Crystals of space group I-4: computed formation energy, electronic permittivity and maximum zone-centre phonon frequency without LO shift

Below are 12 crystals of space group I-4 with their formation energy, electronic permittivity and maximum zone-centre phonon frequency without LO shift. The values were calculated with PBE, using VASP.

```
crystal    formation energy (eV/atom)  electronic relative permittivity  max. phonon at Γ, no LO shift (cm⁻¹)
Ga2CdSe4                      -0.6217                              7.45                                239.69
MgZnCd2S4                     -0.8673                              5.45                                339.47
Ga2CdS4                       -0.6846                              5.83                                340.72
ZnAl2Se4                      -0.8334                              6.30                                361.01
Al2CdS4                       -0.9736                              5.02                                431.47
ZrHfGe2O8                     -2.5755                              4.82                                744.60
ZrHfTi2O8                     -3.2618                              5.89                                751.07
LiPbBO4                       -1.6864                              4.71                                876.64
LiGeBO4                       -2.1093                              3.03                                889.77
CsLiWO4                       -2.2923                              2.50                                936.75
SiGeO4                        -2.2027                              2.47                                980.93
TiSiO4                        -2.9249                              2.60                               1053.53
```

The electronic permittivity is highest for Ga2CdSe4 (7.45) and lowest for SiGeO4 (2.47). As a tendency, a higher maximum zone-centre phonon frequency without LO shift goes with a lower electronic permittivity.

Not every pair follows the tendency. ZnAl2Se4 has a higher maximum zone-centre phonon frequency without LO shift than MgZnCd2S4 (361.01 cm⁻¹ against 339.47 cm⁻¹), yet its electronic permittivity of 6.30 is higher than the 5.45 of MgZnCd2S4. The mean electronic permittivity is 3.72 for the 7 crystals that contain oxygen and 6.01 for the remainder.